### Volume per atom and density of crystals of space group R3m

Using the unnamed code with r2SCAN+D3(BJ)-ATM+SOC, we computed the volume per atom and density of 7 crystals of space group R3m. The table gives the values.

```json
[
  {"crystal": "HgZnTe2", "volume per atom (Å³)": 31.30, "density (g/cm³)": 6.91},
  {"crystal": "HgCdTe2", "volume per atom (Å³)": 34.69, "density (g/cm³)": 6.80},
  {"crystal": "MgHgTe2", "volume per atom (Å³)": 33.94, "density (g/cm³)": 5.87},
  {"crystal": "ZnBeTe2", "volume per atom (Å³)": 25.24, "density (g/cm³)": 5.42},
  {"crystal": "In4SbAsP2", "volume per atom (Å³)": 28.32, "density (g/cm³)": 5.26},
  {"crystal": "ZnBeSe2", "volume per atom (Å³)": 19.71, "density (g/cm³)": 4.89},
  {"crystal": "Al4SbAsP2", "volume per atom (Å³)": 22.92, "density (g/cm³)": 3.32}
]
```

As a tendency, a higher density went with a larger volume per atom in this table. An exception to this was found in HgZnTe2 compared with HgCdTe2: 6.91 g/cm³ against 6.80 g/cm³ for the density, which is higher for HgZnTe2, but 31.30 Å³ against 34.69 Å³ for the volume per atom, which is smaller for HgZnTe2. For density we used mean atomic mass (in u) divided by volume per atom (in Å³), multiplied by 1.6605 for g/cm³. The density ranged from 3.32 g/cm³ for Al4SbAsP2 to 6.91 g/cm³ for HgZnTe2.